### Crystals of space group P-3m1: density of states near the Fermi level, lattice parameter a and electron–phonon coupling constant

We calculated density of states near the Fermi level, lattice parameter a and electron–phonon coupling constant for 7 crystals of space group P-3m1. All values come from r2SCAN calculations carried out in the unnamed plane-wave code.

| crystal | DOS within 0.2 eV of the Fermi level (states/eV per atom) | a (Å) | electron–phonon coupling λ |
|---|---|---|---|
| Ti3Cu2Mo | 1.063 | 4.3698 | 0.53 |
| Ti3MoSi2 | 0.657 | 4.4166 | 0.58 |
| Sc2TiN3 | 0.224 | 3.1032 | 0.39 |
| Ti3MoGe2 | 0.680 | 4.4751 | 0.69 |
| Zr3CN2 | 0.294 | 3.2764 | 0.65 |
| Sc2ZrN3 | 0.167 | 3.2000 | 0.40 |
| Sc2HfN3 | 0.172 | 3.1850 | 0.36 |

Crystals with a larger lattice parameter a tend to have a larger electron–phonon coupling constant as well, though not in every case. A departure from this pattern is seen for Ti3Cu2Mo and Zr3CN2. Their lattice parameters a are 4.3698 Å and 3.2764 Å, so Ti3Cu2Mo has the larger lattice parameter a, but the electron–phonon coupling constants are 0.53 and 0.65, so the electron–phonon coupling constant of Ti3Cu2Mo is smaller. Separating the table into crystals that contain scandium and those that do not gives mean electron–phonon coupling constants of 0.38 for the 3 in the first group and 0.61 for the rest.